The table below collects the defect formation energy and outward shift of the neighbours of 10 point defects in crystals that contain carbon, all of which were calculated with SevenNet-l3i5+D3(BJ) in SevenNet 0.13.0.

```
crystal   crystal structure                                                                                 defect  defect formation energy (eV)  mean outward shift of neighbours (Å)
Al2CS                    Cm  Al vacancy (3-fold site), −1.6% biaxial strain in the (11-20) plane, cell of 31 atoms                          6.67                                  0.67
SrC2                 I4/mmm                                                            C vacancy, cell of 23 atoms                          2.98                                 -0.60
ZrSnC2                 P3m1                                              C vacancy (site 4 of 8), cell of 47 atoms                          1.38                                  0.01
Si5SnC6                P31m                                              C vacancy (site 2 of 3), cell of 35 atoms                          3.39                                 -0.03
Si3SnC4                P3m1                                                           Sn vacancy, cell of 31 atoms                          3.81                                 -0.01
Si4SnC5                 I-4                                                           Si vacancy, cell of 29 atoms                          7.17                                  0.16
Be3CS                  P3m1   Be vacancy (6-fold site), −1.2% biaxial strain in the (0001) plane, cell of 34 atoms                          1.13                                 -0.02
HfSiC2                  R3m                                                           Si vacancy, cell of 27 atoms                          5.88                                  0.58
Ti2Si3C5                R3m                                             Ti vacancy (site 1 of 2), cell of 39 atoms                          6.12                                  0.05
SiC                  P6_3mc   Si vacancy (site 2 of 2), −1.5% biaxial strain in the (0001) plane, cell of 31 atoms                          6.82                                  0.14
```

On the whole, crystals with a higher defect formation energy also tend to have a larger outward shift of the neighbours, although the tendency is not without exceptions. The comparison between the C vacancy in SrC2 and the Be vacancy in Be3CS does not fit this picture. The defect formation energy of the C vacancy in SrC2 is 2.98 eV, higher than the 1.13 eV of the Be vacancy in Be3CS, but the outward shift of the neighbours of the C vacancy in SrC2 is smaller, at -0.60 Å compared with -0.02 Å.

Likewise, the C vacancy in Si5SnC6 has a higher defect formation energy than the C vacancy in ZrSnC2, with 3.39 eV as opposed to 1.38 eV, but its outward shift of the neighbours is smaller: -0.03 Å for the C vacancy in Si5SnC6 and 0.01 Å for the C vacancy in ZrSnC2. Of all the crystals listed, the Al vacancy in Al2CS shows the largest outward shift of the neighbours (0.67 Å), while the smallest outward shift of the neighbours belongs to the C vacancy in SrC2 (-0.60 Å).